# Calculated ionisation energy, electron affinity and minimum direct gap across films that contain lithium

Below are calculated ionisation energy, electron affinity and minimum direct gap for 12 films that contain lithium. The calculations used PBE and ran in VASP. These calculations start from structures that were already relaxed with PBEsol.

| crystal | crystal structure | film | ionisation energy (eV) | electron affinity (eV) | minimum direct gap (eV) |
|---|---|---|---|---|---|
| LiAg2Br3(010) | Cmmm | 8.4 Å | 4.9 | 3.967 | 2.779 |
| LiScTe2(11-20) | R3m | 9.2 Å | 4.7 | 3.917 | 0.831 |
| Li2TaNbO6(11-20) | R-3 | 10.3 Å | 7.0 | 3.815 | 3.177 |
| NaLiS2(010) | C2/m | 4.6 Å | 5.2 | 3.287 | 2.131 |
| Li2AlGaO4(010) | C2/m | 5.7 Å | 6.1 | 3.061 | 3.069 |
| Na3LiS4(11-20) | P-6m2 | 10.8 Å | 4.2 | 3.027 | 1.218 |
| Li2ScInO4(100) | I-4m2 | 6.4 Å | 5.2 | 2.644 | 2.944 |
| LiMgN(001) | Pnma | 10.0 Å | 2.9 | 2.461 | 0.536 |
| LiAlO2(001) | P4_12_12 | 9.4 Å | 6.3 | 2.436 | 3.874 |
| Na3Li2Cl5(001) | – | 14 Å, Li at the surface | 7.2 | 2.160 | 5.119 |
| Li3AuS2(010) | Ibam | 11.2 Å | 4.2 | 1.990 | 2.162 |
| NaLiCl2(110) | P4/mmm | 13.4 Å | 6.7 | 1.325 | 5.375 |

Sort the crystals by minimum direct gap, and the ionisation energy mostly climbs along with it. LiAg2Br3(010) and NaLiS2(010) go against the trend. The minimum direct gap is 2.779 eV for LiAg2Br3(010) and 2.131 eV for NaLiS2(010). But the ionisation energy is 4.9 eV for LiAg2Br3(010) and 5.2 eV for NaLiS2(010), so it is lower for LiAg2Br3(010). NaLiCl2(110) has the largest minimum direct gap in the table, at 5.375 eV. LiMgN(001) has the smallest, at 0.536 eV.